# Calculated Debye temperature and elastic constant C44 of crystals with the Heusler structure

The table below lists the Debye temperature and elastic constant C44 of 8 crystals with the Heusler structure, as I calculated them with PBE in GPAW 26.7.0.

```
crystal  elastic Debye temperature (K)  C44 (GPa)
CsRbAu2                          94.65       5.67
Li2InPb                         178.36      23.30
Li2LaAl                         318.84      26.36
Ru2SiAs                         440.78     100.15
RuWMo2                          354.92     110.35
NbAlFe2                         585.08     128.54
VAlFe2                          658.53     138.04
TaAlFe2                         519.34     141.70
```

In most pairs of crystals, the one with the higher elastic constant C44 also has the higher Debye temperature. One deviation concerns RuWMo2 and Ru2SiAs: with 110.35 GPa against 100.15 GPa, RuWMo2 has the higher elastic constant C44, yet its Debye temperature, 354.92 K, is lower than the 440.78 K of Ru2SiAs.